All work function and mean nearest-neighbour distance values for the 12 films that contain phosphorus below were calculated in the unnamed code at the r2SCAN level.

```
crystal	crystal structure	film	work function (eV)	mean nearest-neighbour distance (Å)
La5As4P(100)	Immm	6.5 Å	3.4	3.011
SrPdP(11-20)	P6_3/mmc	10.2 Å	3.6	2.607
LaIrP(110)	I4_1md	8.7 Å	3.4	2.541
Nb2AsP(010)	Imm2	15.3 Å	4.6	2.537
Nb2As3P(010)	Cm	10.0 Å	4.5	2.536
NbPSe(001)	Immm	18.6 Å	5.2	2.534
HfP(11-20)	P6_3/mmc	3.6 Å	4.6	2.519
LaNi2P2(100)	I4/mmm	5.9 Å	3.8	2.354
IrGeP(100)	Pmn2_1	10.1 Å	4.8	2.341
VP(11-20)	NiAs type	12.4 Å	4.6	2.336
WP2(010)	Cmc2_1	16.7 Å	5.0	2.274
W3PC2(11-20)	–	9 Å, P at the surface	5.1	2.099
```

LaIrP(110) and Nb2AsP(010) nearly match in mean nearest-neighbour distance, at 2.541 Å and 2.537 Å, but not in work function, where they give 3.4 eV and 4.6 eV. There is a general tendency for the work function to be smaller in crystals whose mean nearest-neighbour distance is larger. This is not without exceptions. NbPSe(001), whose mean nearest-neighbour distance of 2.534 Å is larger than that of VP(11-20) (2.336 Å), has a work function of 5.2 eV, which is larger than the 4.6 eV of VP(11-20).